## Point defects in crystals that contain titanium compared by gap between filled and empty levels, outward shift of the neighbours and maximum shift of a host atom

Each row of the table belongs to one of 14 point defects in crystals that contain titanium and shows its gap between filled and empty levels, outward shift of the neighbours and maximum shift of a host atom, as VASP calculates them with PBEsol.

| crystal | crystal structure | defect | gap between filled and empty levels (eV) | mean outward shift of neighbours (Å) | max. shift of a host atom (Å) |
|---|---|---|---|---|---|
| La2Ti2SiO9 | C2/m | O vacancy (site 1 of 7), cell of 27 atoms | 1.137 | -0.295 | 0.52 |
| ZrTiS4 | P2_1/m | Zr vacancy, cell of 23 atoms | 0.630 | -0.241 | 1.33 |
| TiGeO4 | I4_1/a | O vacancy, cell of 23 atoms | 1.474 | -0.094 | 0.37 |
| Ti2SO | Imm2 | S vacancy, cell of 31 atoms | 0.015 | -0.077 | 0.16 |
| CaTi2PbO6 | P4mm | Pb-on-Ca antisite, cell of 40 atoms | 1.914 | 0.011 | 0.14 |
| ZrTiO4 | Pmc2_1 | O vacancy (next to 2 Ti and 1 Zr), cell of 23 atoms | 0.059 | 0.038 | 0.20 |
| Mg2TiGeO6 | R3 | Ti-on-Ge antisite, cell of 40 atoms | 3.369 | 0.039 | 0.06 |
| ZrHfTi2O8 | Pm | Hf-on-Ti antisite (site 2 of 2), cell of 24 atoms | 3.002 | 0.053 | 0.11 |
| TiMnO3 | R3c | Mn-on-Ti antisite, cell of 40 atoms | 0.086 | 0.070 | 0.13 |
| SrTiO3 | R3m | Sr vacancy, cell of 34 atoms | 0.000 | 0.077 | 0.10 |
| HfTiO4 | I-4m2 | Hf-on-Ti antisite, −1.6% biaxial strain in the (001) plane, cell of 30 atoms | 2.687 | 0.081 | 0.10 |
| HfTi3O8 | C2/m | Hf-on-Ti antisite (site 1 of 2), cell of 36 atoms | 2.061 | 0.082 | 0.13 |
| Mg2TiO4 | Imma | Mg-on-Ti antisite, cell of 28 atoms | 0.000 | 0.091 | 0.12 |
| TiWN2 | Pmm2 | W vacancy, cell of 31 atoms | 0.000 | 0.105 | 0.14 |

Of all entries, the Zr vacancy in ZrTiS4 has the largest maximum shift of a host atom, at 1.33 Å, and the Ti-on-Ge antisite in Mg2TiGeO6 the smallest maximum shift of a host atom, at 0.06 Å. When we move to crystals whose outward shift of the neighbours is larger, the maximum shift of a host atom mostly becomes smaller. The W vacancy in TiWN2 runs against this tendency: its outward shift of the neighbours is larger than that of the Ti-on-Ge antisite in Mg2TiGeO6 (0.105 Å against 0.039 Å), yet its maximum shift of a host atom is larger (0.14 Å against 0.06 Å). On average, the maximum shift of a host atom is 0.55 Å for the 3 crystals that contain zirconium and 0.18 Å for the rest.